We calculated the density of states near the Fermi level, volume per atom and density of 20 crystals of space group Pm with PBEsol, using the unnamed plane-wave code, and collected the results in the table below. The mean atomic mass comes straight from the formula, not from the calculations.

\begin{tabular}{lrrrr}
\hline
crystal & DOS within 0.2 eV of the Fermi level (states/eV per atom) & mean atomic mass (u) & volume per atom (Å³) & density (g/cm³) \\
\hline
TaW5Mo2 & 0.450 & 162 & 15.8 & 17.0 \\
CuPb3Te2Se2 & 0.555 & 137 & 29.2 & 7.8 \\
CoPt3Si2Ge2 & 0.292 & 106 & 14.6 & 12.0 \\
HfCoSiGe & 0.515 & 85 & 15.0 & 9.4 \\
NiPdPt2Si4 & 0.278 & 83 & 14.1 & 9.9 \\
Ni3PtGe4 & 0.330 & 83 & 13.9 & 9.9 \\
HfTiSiGe & 0.334 & 82 & 16.2 & 8.4 \\
Ti2Pt2Si3Ge & 0.614 & 80 & 15.2 & 8.8 \\
Ni3PtSiGe3 & 0.318 & 77 & 13.6 & 9.4 \\
Nb3PtSi4 & 0.483 & 73 & 15.1 & 8.1 \\
CoPd3Si2Ge2 & 0.293 & 72 & 14.3 & 8.4 \\
Ni2PdRuSi2Ge2 & 0.275 & 66 & 13.5 & 8.1 \\
CoNi3SiGe3 & 0.322 & 60 & 12.7 & 7.9 \\
Ni4SiGe3 & 0.270 & 60 & 12.8 & 7.8 \\
GaB3Sb2AsP & 0.163 & 56 & 17.0 & 5.5 \\
CoNi3Si2Ge2 & 0.282 & 55 & 12.3 & 7.3 \\
Ni3RuSi3Ge & 0.244 & 54 & 12.5 & 7.2 \\
V3Mn3Si2 & 0.852 & 47 & 11.4 & 6.8 \\
Ti3NiSi4 & 0.487 & 39 & 13.7 & 4.8 \\
MnNiB2P2 & 0.397 & 33 & 10.6 & 5.2 \\
\hline
\end{tabular}

There is no obvious link between the volume per atom and the density of states near the Fermi level here. The density of states near the Fermi level has no steady trend down the group: CoNi3Si2Ge2 0.282 states/eV per atom, CoPd3Si2Ge2 0.293 states/eV per atom, CoPt3Si2Ge2 0.292 states/eV per atom. By density of states near the Fermi level, V3Mn3Si2 comes out on top with 0.852 states/eV per atom and GaB3Sb2AsP at the bottom with 0.163 states/eV per atom.